# Substitution energy, distance to the site's neighbours and change in volume per atom of point defects in crystals that contain tantalum

All entries are calculated values: the substitution energy, distance to the site's neighbours and change in volume per atom of 13 point defects in crystals that contain tantalum, computed with PBE using VASP.

| crystal | crystal structure | defect | substitution energy (eV) | mean distance to neighbours (Å) | change in volume (%) |
|---|---|---|---|---|---|
| TaC | WC type | O-doped, cell of 36 atoms | −4.1 | 2.3308 | −0.2 |
| TaCrO4 | Cmmm | Hf-doped, −3% biaxial strain in the (001) plane, cell of 24 atoms | −1.4 | 2.0571 | 0.2 |
| TaNbAsP | Pc | Hf-doped, cell of 32 atoms | −0.3 | 2.6240 | 0.7 |
| Ta2Si | I4/mcm | Sc-doped, cell of 24 atoms | 0.0 | 3.0465 | 0.7 |
| Ta2NbC3 | I4/mmm | B-doped, cell of 30 atoms | 0.0 | 2.2475 | 0.5 |
| Ta2NbAl9 | Fmmm | V-doped, cell of 36 atoms | 0.2 | 2.7996 | −0.8 |
| LiTaO3 | R3c | Nb-doped, cell of 40 atoms | 0.6 | 2.0107 | 0.0 |
| HfTaNbC3 | I4mm | Mo-doped, cell of 30 atoms | 1.4 | 2.2708 | −0.4 |
| Ta5NbC6 | P2/m | Mo-doped, cell of 24 atoms | 1.5 | 2.2422 | −0.5 |
| TiTaMo6 | P4/mmm | Mg-doped, cell of 32 atoms | 2.2 | 2.7798 | 0.3 |
| Hf2Ta2CN3 | P-6m2 | Mo-doped, cell of 32 atoms | 2.6 | 2.2970 | −0.7 |
| Sr2TaGaO6 | I4/m | N-doped, cell of 40 atoms | 5.3 | 1.9935 | 0.5 |
| TaNbC2 | P-3m1 | Bi-doped, cell of 32 atoms | 6.4 | 2.3409 | 2.9 |

With 2.9 %, Bi-doped TaNbC2 has the largest change in volume per atom of all entries, whereas the change in volume per atom of V-doped Ta2NbAl9, −0.8 %, is the smallest. Distance to the site's neighbours and change in volume per atom do not appear to be related in any clear way here. O-doped TaC and Bi-doped TaNbC2 have nearly the same distance to the site's neighbours (2.3308 Å and 2.3409 Å) but clearly different changes in volume per atom (−0.2 % and 2.9 %).

All defects considered are neutral. Their energies are given for exchange of atoms with the pure elements.